### Calculated formation energy, effective electron mass, effective hole mass and minimum direct gap for crystals of space group C2

The table below lists the formation energy, effective electron mass, effective hole mass and minimum direct gap of 6 crystals of space group C2, all calculated with PBEsol in VASP.

\begin{tabular}{lrrrr}
\hline
crystal & formation energy (eV/atom) & electron mass (mₑ) & hole mass (mₑ) & minimum direct gap (eV) \\
\hline
Cs2Ag2SiGeO6 & -1.5936 & 0.42 & 1.2 & 1.6 \\
InAlN2 & -0.5696 & 0.16 & 0.3 & 1.0 \\
LaLuTa2O8 & -3.3028 & 1.43 & 2.0 & 4.0 \\
ScGa2In3N6 & -0.2769 & 0.14 & 0.6 & 1.3 \\
SnC2O6 & -1.1624 & 0.66 & 2.1 & 3.2 \\
MgZn4CdO6 & -1.5985 & 0.14 & 0.4 & 0.7 \\
\hline
\end{tabular}

Crystals with a larger minimum direct gap mostly had a larger effective electron mass as well. Comparing ScGa2In3N6 with InAlN2 went against the tendency: the minimum direct gap of ScGa2In3N6 was larger (1.3 eV against 1.0 eV), yet its effective electron mass was smaller (0.14 mₑ against 0.16 mₑ). Whether all of these crystals can be made was not settled by these calculations. Some of them exist only on paper.